I computed the elastic constant C33, elastic constant C12 and density of states near the Fermi level for 11 crystals that contain antimony with r2SCAN, using the unnamed plane-wave code, and collect the results in the following table.

<table>
<tr><th>crystal</th><th>structure</th><th>C33 (GPa)</th><th>C12 (GPa)</th><th>DOS within 0.2 eV of the Fermi level (states/eV per atom)</th></tr>
<tr><td>LiMgSb</td><td>P4/nmm</td><td>75.52</td><td>24.4</td><td>0.131</td></tr>
<tr><td>Gd4BiSbO4</td><td>P4/mmm</td><td>115.78</td><td>70.5</td><td>0.134</td></tr>
<tr><td>LaAuSb2</td><td>P4/nmm</td><td>91.36</td><td>51.9</td><td>0.243</td></tr>
<tr><td>MgSn2Sb2</td><td>R-3m</td><td>62.13</td><td>28.9</td><td>0.245</td></tr>
<tr><td>ThSb2</td><td>P4/nmm</td><td>111.76</td><td>67.3</td><td>0.372</td></tr>
<tr><td>AuPdSnSb</td><td>P3m1</td><td>172.73</td><td>90.4</td><td>0.379</td></tr>
<tr><td>AgPdSnSb</td><td>P3m1</td><td>131.17</td><td>76.8</td><td>0.380</td></tr>
<tr><td>In2SbAs</td><td>P-4m2</td><td>69.80</td><td>24.1</td><td>0.397</td></tr>
<tr><td>PtSb</td><td>NiAs type</td><td>242.31</td><td>116.6</td><td>0.429</td></tr>
<tr><td>ScAl2GaSb4</td><td>P4/mmm</td><td>89.98</td><td>69.1</td><td>0.457</td></tr>
<tr><td>Mo2SbAs</td><td>P-6m2</td><td>355.11</td><td>96.7</td><td>0.497</td></tr>
</table>

The elastic constant C33 ranges from 62.13 GPa for MgSn2Sb2 up to 355.11 GPa for Mo2SbAs. Crystals with a higher elastic constant C12 mostly have a higher elastic constant C33 as well. One counterexample is MgSn2Sb2 compared with LiMgSb. Its elastic constant C12 is higher (28.9 GPa versus 24.4 GPa), while its elastic constant C33 is lower (62.13 GPa versus 75.52 GPa).